**Calculated volume per atom and density of crystals that contain gallium**

The volume per atom and density shown here for 18 crystals that contain gallium are calculated values. The unnamed code was used, with PBEsol as the method. The mean atomic mass column is obtained from the formula alone, not from the calculations.

| crystal | volume per atom (Å³) | mean atomic mass (u) | density (g/cm³) |
|---|---|---|---|
| GaAg3 (P-3m1) | 16.542 | 98.3 | 9.9 |
| CeGaNi2P (I4mm) | 15.147 | 71.6 | 7.9 |
| Ga4GeSn3 (I-42m) | 21.488 | 88.5 | 6.8 |
| AlGaIn2N4 (Cm) | 13.007 | 47.8 | 6.1 |
| GaInTe3 (P6_3/mmc) | 31.440 | 113.5 | 6.0 |
| AlGa2InBiSbAs2 (Pm) | 27.686 | 95.2 | 5.7 |
| AlGaCu2Te4 (I-4) | 26.797 | 91.8 | 5.7 |
| Ga2Te3 (Imm2) | 30.635 | 104.4 | 5.7 |
| GaInAs2 (Pmm2) | 25.355 | 83.6 | 5.5 |
| Al2Ga3SbN6 (P3m1) | 11.942 | 39.1 | 5.4 |
| AlGa2N3 (Pm) | 11.072 | 34.7 | 5.2 |
| AlGa2AsN2 (Pm) | 15.070 | 44.9 | 4.9 |
| Ga2In2SbP3 (Cm) | 24.630 | 73.0 | 4.9 |
| Al3Ga2InAs6 (P1) | 23.578 | 65.4 | 4.6 |
| GaAl3N4 (P-43m) | 10.700 | 25.8 | 4.0 |
| CaGa (Cmcm) | 24.793 | 54.9 | 3.7 |
| Li12Ga4SO11 (Amm2) | 10.733 | 20.4 | 3.2 |
| Mg14AlGa (Amm2) | 21.519 | 27.3 | 2.1 |

Crystals with a larger volume per atom tend to have a higher mean atomic mass as well. CaGa and GaAg3 go against this. Although the volume per atom of CaGa (24.793 Å³) is larger than that of GaAg3 (16.542 Å³), a lower mean atomic mass is obtained for CaGa: 54.9 u against 98.3 u. A nearly equal volume per atom (21.488 Å³ and 21.519 Å³) does not imply a similar mean atomic mass, as is seen for Ga4GeSn3 and Mg14AlGa, with 88.5 u and 27.3 u. Of all crystals in the table, GaAl3N4 has the smallest volume per atom (10.700 Å³) and GaInTe3 the largest (31.440 Å³). A mean volume per atom of 29.624 Å³ is found for the 3 crystals that contain tellurium, compared with 18.217 Å³ for the rest.

Whether every one of these crystals can actually be made is not shown by such calculations, and some are known only on paper.